## Table: bulk modulus, effective electron mass, mean nearest-neighbour distance and shear modulus of crystals of space group Imm2

Below are 7 crystals of space group Imm2 with their bulk modulus, effective electron mass, mean nearest-neighbour distance and shear modulus. All values were calculated with PBEsol in VASP.

```json
[
  {"crystal": "Al2InP2N", "bulk modulus (GPa)": 99.93, "electron mass (mₑ)": 0.156, "mean nearest-neighbour distance (Å)": 2.0972, "shear modulus (GPa)": 49},
  {"crystal": "AlGa4As4P", "bulk modulus (GPa)": 73.02, "electron mass (mₑ)": 0.059, "mean nearest-neighbour distance (Å)": 2.4163, "shear modulus (GPa)": 44},
  {"crystal": "Ga2InAs2P", "bulk modulus (GPa)": 68.60, "electron mass (mₑ)": 0.032, "mean nearest-neighbour distance (Å)": 2.4485, "shear modulus (GPa)": 39},
  {"crystal": "Zn5TeSe2S2", "bulk modulus (GPa)": 67.59, "electron mass (mₑ)": 0.111, "mean nearest-neighbour distance (Å)": 2.3859, "shear modulus (GPa)": 29},
  {"crystal": "Ga2Se2S", "bulk modulus (GPa)": 32.69, "electron mass (mₑ)": 0.151, "mean nearest-neighbour distance (Å)": 2.3035, "shear modulus (GPa)": 21},
  {"crystal": "Al2SeS2", "bulk modulus (GPa)": 33.34, "electron mass (mₑ)": 0.383, "mean nearest-neighbour distance (Å)": 2.3057, "shear modulus (GPa)": 21},
  {"crystal": "MgZn2Cd2Te5", "bulk modulus (GPa)": 43.47, "electron mass (mₑ)": 0.090, "mean nearest-neighbour distance (Å)": 2.7052, "shear modulus (GPa)": 16}
]
```

If you compare two crystals, the one with the higher shear modulus usually has the higher bulk modulus as well. The trend breaks down for Ga2Se2S and MgZn2Cd2Te5. Although Ga2Se2S has the higher shear modulus of the two (21 GPa and 16 GPa), its bulk modulus is lower than that of MgZn2Cd2Te5 (32.69 GPa and 43.47 GPa). The bulk modulus is highest for Al2InP2N, at 99.93 GPa, and lowest for Ga2Se2S, at 32.69 GPa.